### Results for crystals of space group P-1 that contain sulfur: lattice parameter a and lattice parameter b

For 11 crystals of space group P-1 that contain sulfur, we calculated the lattice parameter a and lattice parameter b with PBEsol, using VASP. The results are collected in the following table.

<table>
<tr><th>crystal</th><th>a (Å)</th><th>b (Å)</th></tr>
<tr><td>ZnH2SO5</td><td>5.1016</td><td>5.1089</td></tr>
<tr><td>CuH2SO5</td><td>4.9777</td><td>5.2003</td></tr>
<tr><td>ZnCuH4S2O10</td><td>5.0033</td><td>5.2235</td></tr>
<tr><td>PdPtSe2S2</td><td>5.5474</td><td>5.6511</td></tr>
<tr><td>Pd3PtSe4S4</td><td>5.5577</td><td>5.6843</td></tr>
<tr><td>Fe2SbAsS2</td><td>5.7241</td><td>5.8270</td></tr>
<tr><td>Ta4S5O5</td><td>5.6174</td><td>6.0770</td></tr>
<tr><td>Pt4Se3S</td><td>6.5860</td><td>6.6740</td></tr>
<tr><td>Ba4ZrHf3S12</td><td>6.9069</td><td>7.0214</td></tr>
<tr><td>Ba4Zr3HfS12</td><td>6.9156</td><td>7.0601</td></tr>
<tr><td>Li4Sc2BiSbS8</td><td>6.4281</td><td>7.5179</td></tr>
</table>

In most cases, the crystal with the larger lattice parameter a also has the larger lattice parameter b. This does not hold for Ba4ZrHf3S12 and Li4Sc2BiSbS8. The lattice parameter a of Ba4ZrHf3S12 is larger (6.9069 Å against 6.4281 Å), but its lattice parameter b of 7.0214 Å is smaller than the 7.5179 Å of Li4Sc2BiSbS8.